This table holds cohesive energies for 11 crystals of space group P3m1. The values come from AFQMC calculations in the unnamed code with VASP 6.6.1. Crystal structures come from a prior relaxation with r2SCAN. The column for mean atomic mass is derived from the formula alone.

<table>
<tr><th>crystal</th><th>mean atomic mass (u)</th><th>cohesive energy (eV/atom)</th></tr>
<tr><td>LiInTe2</td><td>94.2</td><td>2.884</td></tr>
<tr><td>AlInSbAs</td><td>84.6</td><td>3.319</td></tr>
<tr><td>AlAgSe2</td><td>73.2</td><td>3.610</td></tr>
<tr><td>LiAlTe2</td><td>72.3</td><td>3.235</td></tr>
<tr><td>AlInAsP</td><td>61.9</td><td>3.626</td></tr>
<tr><td>AgGaS2</td><td>60.4</td><td>3.483</td></tr>
<tr><td>GaAgO2</td><td>52.4</td><td>4.201</td></tr>
<tr><td>AlAgS2</td><td>49.7</td><td>4.003</td></tr>
<tr><td>AlAgO2</td><td>41.7</td><td>5.122</td></tr>
<tr><td>Si4SnC5</td><td>29.1</td><td>6.045</td></tr>
<tr><td>Si4GeC5</td><td>24.5</td><td>6.273</td></tr>
</table>

The cohesive energy is highest for Si4GeC5 (6.273 eV/atom) and lowest for LiInTe2 (2.884 eV/atom). As a rule, a higher mean atomic mass goes with a lower cohesive energy in this table. One exception: AlInSbAs has a higher mean atomic mass than LiAlTe2 (84.6 u against 72.3 u), while its cohesive energy is higher (3.319 eV/atom against 3.235 eV/atom). Series with one element replaced down its group: AlAgO2 5.122 eV/atom, AlAgS2 4.003 eV/atom, AlAgSe2 3.610 eV/atom. Each step lowers the cohesive energy. Mean cohesive energy: 3.276 eV/atom for the 3 crystals that contain indium, 4.497 eV/atom for the rest.